Each row of the table below is one of 8 point defects in crystals that contain oxygen. The columns give the maximum atomic spin moment and gap between filled and empty levels, which we calculated with HSEsol in the unnamed plane-wave code. Before these calculations, the crystal structures had been relaxed with PBE.

| crystal | crystal structure | defect | max. spin moment of an atom (μB) | gap between filled and empty levels (eV) |
|---|---|---|---|---|
| LuScTa2O8 | C2 | Ta vacancy (site 1 of 2), cell of 23 atoms | 1.14 | 0.2 |
| Y2O3 | C2/m | Y vacancy (site 2 of 3), cell of 29 atoms | 0.80 | 0.2 |
| HfGeO4 | Cmmm | Hf vacancy, cell of 47 atoms | 0.77 | 0.0 |
| KNbO3 | P4mm | Nb vacancy, cell of 29 atoms | 0.62 | 1.2 |
| TaNbO5 | P2_1/m | P-doped, cell of 28 atoms | 0.43 | 1.8 |
| Mg2TiO4 | spinel | Mg-on-Ti antisite, cell of 28 atoms | 0.42 | 1.0 |
| LaInCu2O4 | C2/m | 25% N, +2% biaxial strain in the (001) plane | 0.41 | 1.3 |
| BaTiO3 | P4mm | O vacancy (2-fold site), cell of 39 atoms | 0.18 | 0.0 |

We looked for a trend between the gap between filled and empty levels and the maximum atomic spin moment and did not find one in this table.